We calculated the degree of spin polarisation near the Fermi level and maximum atomic spin moment of 6 crystals of two elements with rev-vdW-DF2, using VASP. The results are shown in the table below. Before these calculations, the crystal structures had been relaxed with r2SCAN. The mean atomic mass is given for reference. It follows from the formula and is not something the calculations produce.

| crystal | mean atomic mass (u) | degree of spin polarisation (%) | max. spin moment of an atom (μB) |
|---|---|---|---|
| Al3Fe4 (I4/mmm) | 43.48 | 17.18 | 2.2 |
| VCu3 (P6_3/mmc) | 60.40 | 10.05 | 1.4 |
| VO2 (rutile) | 27.65 | 89.64 | 1.0 |
| VAg3 (Cu3Au type) | 93.64 | 33.23 | 2.6 |
| Co7Ir3 (P3m1) | 98.92 | 22.47 | 1.6 |
| Co4W (I4/m) | 83.91 | 23.73 | 1.0 |

The crystal with the highest degree of spin polarisation near the Fermi level is VO2 (89.64 %), and the one with the lowest degree of spin polarisation near the Fermi level is VCu3 (10.05 %). In this table, the maximum atomic spin moment and the degree of spin polarisation near the Fermi level do not seem to be related in any clear way.